For 11 crystals of three elements, the table gives the elastic constant C12, Young's modulus and isotopically pure lattice thermal conductivity at 300 K. The calculations used PET-OMat-S as implemented in UPET 0.3.1.

| crystal | structure | C12 (GPa) | Young's modulus (GPa) | lattice thermal conductivity at 300 K, single isotopes (W/(m K)) |
|---|---|---|---|---|
| NaMgAs | P4/nmm | 7 | 48.1 | 2 |
| AlIn2N3 | P-3m1 | 126 | 262.7 | 5 |
| ScAuSn | half-Heusler | 70 | 103.3 | 8 |
| MgGa2Se4 | I-42m | 37 | 49.1 | 9 |
| MgAl2Se4 | I-42m | 40 | 48.9 | 11 |
| Cd4SeS3 | P-43m | 44 | 46.7 | 11 |
| VRuSb | half-Heusler | 126 | 105.6 | 13 |
| TaCoSn | half-Heusler | 98 | 204.5 | 19 |
| MgAl2O4 | spinel | 137 | 257.7 | 29 |
| Al6AsN5 | P31m | 110 | 228.9 | 35 |
| B4PN3 | P-43m | 143 | 577.9 | 140 |

There is a tendency for the isotopically pure lattice thermal conductivity at 300 K to increase with the elastic constant C12. An exception is AlIn2N3. Its elastic constant C12 is higher than that of MgAl2Se4 (126 GPa against 40 GPa), but its isotopically pure lattice thermal conductivity at 300 K is lower: 5 W/(m K) against 11 W/(m K).

The 3 crystals that contain nitrogen have a mean isotopically pure lattice thermal conductivity at 300 K of 60 W/(m K). The others have a mean of 13 W/(m K). Of all entries, B4PN3 has the highest isotopically pure lattice thermal conductivity at 300 K (140 W/(m K)). NaMgAs has the lowest (2 W/(m K)).